Below are heat capacity at 300 K, entropy at 298 K, Grüneisen parameter and volume per atom of 7 crystals of space group Cmcm that contain aluminium. All values come from PET-OMAD-S calculations run in UPET 0.3.1.

| crystal | isobaric heat capacity at 300 K (J/(K·mol of atoms)) | entropy at 298 K (J/(K·mol of atoms)) | Grüneisen parameter at 300 K | volume per atom (Å³) |
|---|---|---|---|---|
| VAlO4 | 17.2 | 14.1 | 0.729 | 10.780 |
| VAlB | 18.1 | 14.1 | 1.318 | 10.695 |
| TiAl2 | 22.6 | 24.4 | 1.466 | 15.806 |
| AlMoB | 19.4 | 17.3 | 1.555 | 11.462 |
| AlWB | 19.6 | 19.4 | 1.576 | 11.498 |
| HfAl | 23.2 | 31.1 | 1.763 | 18.544 |
| Al2Cu | 24.1 | 31.5 | 2.419 | 14.145 |

The volume per atom and the entropy at 298 K tend to rise together, with some exceptions. The comparison between TiAl2 and Al2Cu breaks the pattern. The volume per atom is 15.806 Å³ for TiAl2 and 14.145 Å³ for Al2Cu, but the entropy at 298 K of TiAl2, 24.4 J/(K·mol of atoms), is lower than the 31.5 J/(K·mol of atoms) found for Al2Cu. Averaged over the 3 crystals that contain boron, the volume per atom is 11.218 Å³, against 14.819 Å³ for the remaining ones. The volume per atom ranges from 10.695 Å³ for VAlB to 18.544 Å³ for HfAl.